# Mean nearest-neighbour distance and density in a set of elemental crystals

We calculated the mean nearest-neighbour distance and density of 8 elemental crystals with rev-vdW-DF2 in CP2K, and the table collects the results.

| crystal | structure | mean nearest-neighbour distance (Å) | density (g/cm³) |
|---|---|---|---|
| N | Pa-3 | 1.105 | 1.09 |
| C | R-3m | 1.424 | 2.21 |
| Nb | P6/mmm | 2.677 | 8.38 |
| Ag | R-3m | 2.901 | 10.23 |
| Rh | fcc | 2.704 | 12.22 |
| Au | bcc | 2.840 | 18.54 |
| Pt | R-3m | 2.772 | 20.79 |
| Ir | fcc | 2.725 | 22.32 |

The density and the mean nearest-neighbour distance tend to rise together: a higher density usually means a larger mean nearest-neighbour distance. For Ir and Ag, the density is 22.32 g/cm³ and 10.23 g/cm³, and the mean nearest-neighbour distance is 2.725 Å and 2.901 Å. Here the crystal with the higher density has the smaller mean nearest-neighbour distance, against the tendency. Among these crystals, N has the lowest density, 1.09 g/cm³, while that of Ir is highest, 22.32 g/cm³.